## Crystals of space group P4/mmm: band gaps

We calculate the band gaps of 10 crystals of space group P4/mmm with mBJ in VASP and collect the values in the table below. The calculations start from structures already relaxed with r2SCAN. The formula alone fixes the mean atomic mass, so it is not a calculated result.

```
crystal      band gap (eV)  mean atomic mass (u)
NaLaTi2O6            3.059                    35
Sr2NbAlO6            1.267                    39
Sr2ZrTiO6            3.347                    41
BaSrTi2O6            2.731                    42
La2ScAlO6            3.435                    45
CaZr2PbO6            3.971                    53
CaSn2PbO6            3.046                    58
BaZr2PbO6            4.317                    62
BaSr2Hf3O9           5.152                    66
Ba4Hf5PbO15          4.555                    76
```

Crystals with a larger band gap mostly have a higher mean atomic mass as well. Compare NaLaTi2O6 with BaSrTi2O6: NaLaTi2O6 has the larger band gap (3.059 eV versus 2.731 eV) but the lower mean atomic mass (35 u versus 42 u). Averaged over the 4 crystals that contain barium, the band gap is 4.189 eV. The remaining crystals average 3.021 eV. The band gap peaks at 5.152 eV for BaSr2Hf3O9 and bottoms out at 1.267 eV for Sr2NbAlO6.